# The formation energy, density of states near the Fermi level and mean nearest-neighbour distance of crystals that contain tungsten

For 7 crystals that contain tungsten we compute the formation energy, density of states near the Fermi level and mean nearest-neighbour distance with PBEsol, using the unnamed code, and collect the results in the table below. The mean atomic mass does not come from the calculations. It follows directly from the formula.

| crystal | structure | formation energy (eV/atom) | mean atomic mass (u) | DOS within 0.2 eV of the Fermi level (states/eV per atom) | mean nearest-neighbour distance (Å) |
|---|---|---|---|---|---|
| LaWO4 | Cmmm | -2.54 | 64.5 | 0.385 | 2.02 |
| Cr2WP3 | P-6m2 | -0.57 | 63.5 | 0.554 | 2.33 |
| ZrWSiGe | Pmm2 | -0.24 | 93.9 | 0.539 | 2.57 |
| TaAl6W | C2/m | -0.22 | 65.8 | 0.400 | 2.69 |
| Ti3W3Sb2 | R32 | -0.18 | 117.3 | 0.472 | 2.60 |
| Pd3Rh5W | Imm2 | -0.10 | 113.1 | 0.994 | 2.66 |
| W3Mo | Cu3Au type | 0.48 | 161.9 | 1.245 | 2.82 |

Crystals with a larger mean nearest-neighbour distance mostly have a higher formation energy as well. TaAl6W and Ti3W3Sb2 depart from the trend. With a mean nearest-neighbour distance of 2.69 Å, TaAl6W exceeds Ti3W3Sb2 (2.60 Å), yet the formation energy of TaAl6W, -0.22 eV/atom, is lower than that of Ti3W3Sb2, -0.18 eV/atom. Among these crystals, W3Mo has the largest mean nearest-neighbour distance, 2.82 Å, and LaWO4 the smallest, 2.02 Å.